A look at maximum zone-centre phonon frequency without LO shift, minimum optical phonon frequency, minimum direct gap and lattice parameter a across crystals with the fluorite structure

This table lists maximum zone-centre phonon frequency without LO shift, minimum optical phonon frequency, minimum direct gap and lattice parameter a for 6 crystals with the fluorite structure, all calculated with PBE+D3(BJ) in Quantum ESPRESSO.

```
crystal  max. phonon at Γ, no LO shift (cm⁻¹)  min. optical phonon at Γ (cm⁻¹)  minimum direct gap (eV)  a (Å)
HgF2                                      227                            177.2                     0.83   5.61
BeCl2                                     227                           −301.2                     2.03   5.93
CdCl2                                     199                             94.0                     2.45   6.51
CdF2                                      296                            208.7                     3.45   5.45
BaCl2                                     164                            127.0                     5.65   7.29
CaF2                                      318                            244.3                     7.53   5.47
```

BaCl2 has the largest lattice parameter a here, 7.29 Å. At the other end is CdF2, with 5.45 Å. Maximum zone-centre phonon frequency without LO shift and lattice parameter a mostly pull in opposite directions in this table. CaF2 and CdF2 don't follow the trend. The maximum zone-centre phonon frequency without LO shift of CaF2 is 318 cm⁻¹, that of CdF2 296 cm⁻¹, yet CaF2 has the larger lattice parameter a: 5.47 Å against 5.45 Å. Of the crystals listed, 3 contain chlorine. Their lattice parameter a averages 6.58 Å, against 5.51 Å for the remaining ones.

Keep in mind what a negative entry means here. It is an imaginary phonon frequency, and it signals that the crystal is not stable in the form we computed.